A table of Sommerfeld coefficient and quasiparticle mass enhancement for crystals of three elements

Here we summarize PBEsol+DMFT calculations in w2dynamics of the Sommerfeld coefficient and quasiparticle mass enhancement for 10 crystals of three elements. Structure relaxation had been done separately, with r2SCAN. The calculations assume a paramagnet at 600 K.

| crystal | Sommerfeld coefficient γ (mJ/(K²·mol of atoms)) | mass enhancement |
|---|---|---|
| Ta7NbN8 (P-6m2) | 0.5 | 1.0 |
| InAu4Pd7 (P-43m) | 1.1 | 1.1 |
| In3Ni2Au (Cmmm) | 1.4 | 1.2 |
| AlGaCo2 (P4/mmm) | 1.5 | 1.4 |
| Ta3NbAl12 (Im-3m) | 1.5 | 1.0 |
| TiCo2Si2 (I4/mmm) | 1.5 | 1.3 |
| Ba2NbO4 (I4/mmm) | 1.7 | 1.4 |
| Ti2CuSb3 (P-4m2) | 2.5 | 1.2 |
| Mn3Al2Re (Amm2) | 2.8 | 1.5 |
| CoNi2Pt12 (I4/m) | 6.8 | 1.9 |

As a rule, the Sommerfeld coefficient is larger where the quasiparticle mass enhancement is larger, with some exceptions. Compare AlGaCo2 and Ti2CuSb3. The quasiparticle mass enhancement is larger for AlGaCo2 (1.4 against 1.2), but the Sommerfeld coefficient of AlGaCo2 is smaller (1.5 mJ/(K²·mol of atoms) against 2.5 mJ/(K²·mol of atoms)), contrary to the trend. In3Ni2Au and Ta3NbAl12 also go against the tendency. The quasiparticle mass enhancement of In3Ni2Au is larger (1.2 against 1.0), but its Sommerfeld coefficient (1.4 mJ/(K²·mol of atoms)) is smaller than that of Ta3NbAl12 (1.5 mJ/(K²·mol of atoms)). If we split the table, the 3 crystals that contain cobalt come to a mean quasiparticle mass enhancement of 1.5, compared with 1.2 for the remaining ones.